Computed density of states near the Fermi level and work function for a set of films with (110) faces

Calculated values (optB86b-vdW, VASP 6.6.1) of the density of states near the Fermi level and work function for 12 films with (110) faces follow. Structures had been relaxed with PBE before these calculations.

\begin{tabular}{lrrrr}
\hline
crystal & crystal structure & film & DOS within 0.2 eV of the Fermi level (states/eV per atom) & work function (eV) \\
\hline
Al2NiCu(110) & P4/mmm & 8.3 Å & 0.379 & 4.8 \\
TaNbRu2(110) & P4/mmm & 8.7 Å & 0.970 & 4.8 \\
Ag2W3(110) & – & 11 Å, Ag at the surface & 0.667 & 4.8 \\
FeNi(110) & – & 9 Å, Fe at the surface & 0.969 & 4.8 \\
Mo(110) & bcc & 20.1 Å & 0.779 & 4.8 \\
AlFe(110) & CsCl type & 10.2 Å & 1.051 & 4.7 \\
WSiGe(110) & I4mm & 9.3 Å & 0.631 & 4.6 \\
Mn2Fe3Ni5(110) & – & 9 Å, Mn at the surface & 0.908 & 4.6 \\
TiPd(110) & Pmma & 9.6 Å & 1.235 & 4.3 \\
ScRu(110) & CsCl type & 18.2 Å & 0.952 & 4.3 \\
ZrC(110) & rock salt & 8.3 Å & 0.455 & 3.8 \\
ScCu(110) & CsCl type & 13.8 Å & 0.891 & 3.7 \\
\hline
\end{tabular}

No clear link between work function and density of states near the Fermi level appears here. Of all entries, TiPd(110) has the highest density of states near the Fermi level, at 1.235 states/eV per atom, and Al2NiCu(110) the lowest, at 0.379 states/eV per atom.